All values below come from r2SCAN+rVV10 calculations in VASP and give the effective hole mass, band gap and density of 18 crystals that contain yttrium.

| crystal | structure | hole mass (mₑ) | band gap (eV) | density (g/cm³) |
|---|---|---|---|---|
| YScAg2S4 | Cmm2 | 0.60 | 1.245 | 4.89 |
| LiYTe2 | R-3m | 0.40 | 1.261 | 5.11 |
| LiYSe2 | R-3m | 0.68 | 1.900 | 4.61 |
| LaYScAlO6 | R3 | 1.82 | 4.829 | 5.33 |
| YAgS2 | P-42_1m | 0.65 | 1.592 | 5.02 |
| Y2Ge2Te5 | P-3m1 | 0.59 | 1.014 | 5.72 |
| Y3Sc2In3N8 | Cm | 0.56 | 1.561 | 6.47 |
| LiYRhSb | F-43m | 0.27 | 0.895 | 7.38 |
| Y6ScInN8 | P2/m | 0.49 | 0.875 | 6.00 |
| YSc4GaN6 | Cm | 0.56 | 0.809 | 4.99 |
| YGa2BN4 | P3m1 | 1.53 | 1.611 | 5.70 |
| Y6ScGaN8 | P2/m | 0.42 | 0.723 | 5.82 |
| YAl2InN4 | P2/m | 0.60 | 1.978 | 6.01 |
| YSc4InN6 | Cm | 0.43 | 0.948 | 5.32 |
| NaYSn2O6 | P4/mmm | 1.62 | 2.503 | 5.81 |
| YScAlN3 | P3m1 | 0.43 | 0.695 | 4.94 |
| LuYGaN3 | Imm2 | 0.46 | 1.533 | 8.31 |
| Y6ScAlN8 | P2/m | 0.40 | 0.573 | 5.55 |

Of all entries, LuYGaN3 has the highest density, 8.31 g/cm³, and LiYSe2 the lowest, 4.61 g/cm³. Sorted by density, the crystals show no clear pattern in effective hole mass. With almost equal densities (5.82 g/cm³ and 5.81 g/cm³), Y6ScGaN8 and NaYSn2O6 still differ clearly in effective hole mass: 0.42 mₑ against 1.62 mₑ. Down one group, the density rises at each step: Y6ScAlN8 5.55 g/cm³, Y6ScGaN8 5.82 g/cm³, Y6ScInN8 6.00 g/cm³.